The density, volume per atom and formation energy in the following table were computed in MACE with MACE-MPA-0, for 10 crystals of space group Fd-3m.

\begin{tabular}{lrrr}
\hline
crystal & density (g/cm³) & volume per atom (Å³) & formation energy (eV/atom) \\
\hline
Ti2Bi2O7 & 7.41 & 12.746 & -2.367 \\
Nb2Cd2O7 & 5.87 & 13.443 & -2.194 \\
Ge2Bi2O7 & 8.32 & 12.250 & -1.605 \\
Cd2Sb2O7 & 6.81 & 12.870 & -1.513 \\
Hg2Os2O7 & 10.58 & 12.754 & -0.922 \\
Hg2Ru2O7 & 8.52 & 12.678 & -0.859 \\
TaNbC2 & 10.92 & 11.324 & -0.593 \\
LiIn & 4.97 & 20.323 & -0.266 \\
RbOs2Se6 & 6.19 & 27.992 & -0.115 \\
FeCo & 8.25 & 11.554 & 0.054 \\
\hline
\end{tabular}

Of all the crystals here, TaNbC2 has the highest density (10.92 g/cm³), while LiIn has the lowest (4.97 g/cm³). On the whole, the volume per atom tends to be smaller where the density is higher. This does not hold for Hg2Os2O7 and FeCo. Although Hg2Os2O7 has a higher density, 10.58 g/cm³ against 8.25 g/cm³, its volume per atom of 12.754 Å³ is larger than the 11.554 Å³ of FeCo. The heavier atoms of Hg2Os2O7 account for its higher density. They average 81.2 u, against 57.4 u for FeCo, which more than makes up for the larger volume per atom of Hg2Os2O7.